Density and mean nearest-neighbour distance across crystals that contain cadmium

r2SCAN+D4 calculations in VASP gave the density and mean nearest-neighbour distance listed here for 7 crystals that contain cadmium. The mean atomic mass is not a calculated result but follows from the formula.

| crystal | structure | density (g/cm³) | mean atomic mass (u) | mean nearest-neighbour distance (Å) |
|---|---|---|---|---|
| CdO | rock salt | 8.159 | 64.20 | 2.36 |
| ZnCdSe2 | P3m1 | 5.469 | 83.93 | 2.50 |
| CdS | zinc blende | 4.765 | 72.23 | 2.54 |
| Cd4Se3S | P-43m | 5.374 | 89.83 | 2.59 |
| Mg2Cd2TeS3 | Pmmm | 4.902 | 62.15 | 2.69 |
| CdS | NiAs type | 5.879 | 72.23 | 2.73 |
| Cd6Te5Se | P31m | 5.698 | 115.95 | 2.76 |

Of all entries, CdO has the highest density (8.159 g/cm³) and CdS (zinc blende) the lowest density (4.765 g/cm³). There is no clear link between mean atomic mass and density here. Of the crystals, 4 contain sulfur. Their mean density is 5.230 g/cm³, against 6.442 g/cm³ for the others.